### Calculated interlayer binding energy, layer spacing and mean nearest-neighbour distance of sheets that contain sulfur

The following table contains 6 sheets that contain sulfur. For each, the interlayer binding energy, layer spacing and mean nearest-neighbour distance were computed with LDA in SIESTA.

```
crystal,form,binding energy of the two layers (J/m²),layer spacing (Å),mean nearest-neighbour distance (Å)
SnBiSbS4,"turned 180°, S over a deeper S",0.2873,12.3347,2.7645
WTeS,"parallel, S over Te",0.1690,7.1092,2.5141
NbS2,"parallel, S over S",0.2309,6.2680,2.4525
TaS2,"turned 180°, S over Ta",0.3290,5.9092,2.4455
MoSeS,"turned 180°, S over Mo",0.3274,6.1723,2.4350
MoS2,"parallel, S over a hollow",0.2852,5.9546,2.3894
```

A larger layer spacing mostly goes together with a larger mean nearest-neighbour distance in this table. The tendency does not hold for MoSeS and TaS2: with 6.1723 Å the layer spacing of MoSeS is larger than the 5.9092 Å of TaS2, while the mean nearest-neighbour distance of MoSeS, 2.4350 Å, is smaller than that of TaS2, 2.4455 Å. At the two ends of the range in mean nearest-neighbour distance are MoS2, with 2.3894 Å, and SnBiSbS4, with 2.7645 Å.